Overview of minimum direct gap, effective electron mass and effective hole mass in crystals that contain oxygen

The following 7 crystals that contain oxygen were calculated with PBE+D3 in CP2K 2026.2. The table gives their minimum direct gap, effective electron mass and effective hole mass. The calculations use geometries relaxed earlier with PBE+D3(BJ). Mean atomic masses are taken from the chemical formulas, not from the calculations.

| crystal | structure | mean atomic mass (u) | minimum direct gap (eV) | electron mass (mₑ) | hole mass (mₑ) |
|---|---|---|---|---|---|
| ZnSnO2 | P4mm | 54.02 | 1.033 | 0.4 | 0.9 |
| CdSn3O4 | P4mm | 66.57 | 1.228 | 0.9 | 0.9 |
| Ag2SO4 | Fddd | 44.54 | 1.442 | 0.5 | 1.2 |
| CdPb3O4 | P4mm | 99.75 | 1.568 | 0.5 | 0.9 |
| InClO | Pmmn | 55.42 | 2.600 | 0.3 | 1.4 |
| Al2SbAsO8 | P222 | 31.55 | 2.637 | 0.5 | 4.9 |
| Ca3Ga2Cl2O5 | I4/mmm | 34.21 | 3.349 | 0.4 | 1.4 |

The largest and smallest values of minimum direct gap are found for Ca3Ga2Cl2O5 (3.349 eV) and ZnSnO2 (1.033 eV) respectively. Ranked by effective hole mass, the crystals largely follow the same ranking in minimum direct gap, but the match is not exact. One exception is Ag2SO4 compared with CdPb3O4. Its effective hole mass of 1.2 mₑ exceeds the 0.9 mₑ of CdPb3O4, while its minimum direct gap of 1.442 eV is smaller than the 1.568 eV of CdPb3O4.